The table lists the Fermi velocity and volume per atom of 11 crystals that contain carbon, calculated with TPSS in VASP 6.6.1.

| crystal | structure | mean Fermi velocity (×10⁵ m/s) | volume per atom (Å³) |
|---|---|---|---|
| NbAlC2 | P4/mmm | 4.82 | 10.598 |
| ZrVCN | R3m | 3.98 | 10.674 |
| TaC | rock salt | 9.59 | 11.186 |
| MoSiC2 | P-4m2 | 3.75 | 11.778 |
| GeSiC2 | Pmm2 | 7.72 | 11.792 |
| PbC3 | P-4m2 | 6.99 | 12.114 |
| TaSiC2 | P3m1 | 3.30 | 12.341 |
| BaC2 | P6/mmm | 7.83 | 12.421 |
| TiMoC | P3m1 | 2.07 | 12.521 |
| ZrC | rock salt | 5.69 | 13.055 |
| Si3C | P3m1 | 5.14 | 14.693 |

The volume per atom and the Fermi velocity vary here without an evident connection. The highest Fermi velocity in the table belongs to TaC, at 9.59 ×10⁵ m/s, and the lowest to TiMoC, at 2.07 ×10⁵ m/s.